## Calculated band gap, ionisation energy and electron affinity of films that contain lead

The table lists the band gap, ionisation energy and electron affinity of 17 films that contain lead, which we calculate with HSE06@PBE in GPAW. A relaxation with PBE provides the crystal structures used here.

| crystal | crystal structure | film | band gap (eV) | ionisation energy (eV) | electron affinity (eV) |
|---|---|---|---|---|---|
| WPbO4(001) | I4_1/a | 9.2 Å | 4.7 | 8.148 | 3.5 |
| PbF2(111) | fluorite | 10.4 Å | 5.6 | 7.897 | 2.3 |
| PbCO3(001) | Pnma | 12.8 Å | 5.0 | 7.322 | 2.3 |
| Pb2O3(010) | P2_1/c | 5.8 Å | 2.2 | 6.527 | 4.3 |
| Si5PbC6(10-10) | P31m | 4.8 Å | 0.8 | 5.871 | 5.0 |
| Pb3Se2S(11-20) | P-3m1 | 8.7 Å | 1.8 | 5.191 | 3.4 |
| BaSr2PbO4(11-20) | – | 8 Å, Pb at the surface | 3.9 | 5.162 | 1.2 |
| SnPb2S3(010) | P2_1/m | 8.4 Å | 1.9 | 5.065 | 3.1 |
| SnPbO2(110) | Imma | 5.9 Å | 1.9 | 4.986 | 3.1 |
| Pb3TeSeS(010) | Imm2 | 12.6 Å | 1.5 | 4.858 | 3.3 |
| Pb6Se5S(010) | C2/m | 19.7 Å | 0.7 | 4.844 | 4.1 |
| PbS(001) | rock salt | 18.1 Å | 1.6 | 4.830 | 3.3 |
| PbTe(001) | rock salt | 9.8 Å | 1.2 | 4.823 | 3.6 |
| PbSe(001) | rock salt | 15.5 Å | 1.1 | 4.804 | 3.7 |
| Pb2TeS(110) | P4/mmm | 12.6 Å | 1.0 | 4.757 | 3.8 |
| SnPb2SeS2(11-20) | P3m1 | 6.4 Å | 0.9 | 4.640 | 3.8 |
| SnPbTe2(110) | P4/mmm | 13.0 Å | 1.1 | 4.407 | 3.3 |

In most cases, the crystal with the larger band gap has the smaller electron affinity. The tendency does not hold for Pb2O3(010) and SnPbTe2(110). With a band gap of 2.2 eV, Pb2O3(010) exceeds SnPbTe2(110) (1.1 eV) in this respect, but its electron affinity of 4.3 eV is larger than that of SnPbTe2(110), which is 3.3 eV. The electron affinity ranges from 1.2 eV for BaSr2PbO4(11-20) to 5.0 eV for Si5PbC6(10-10).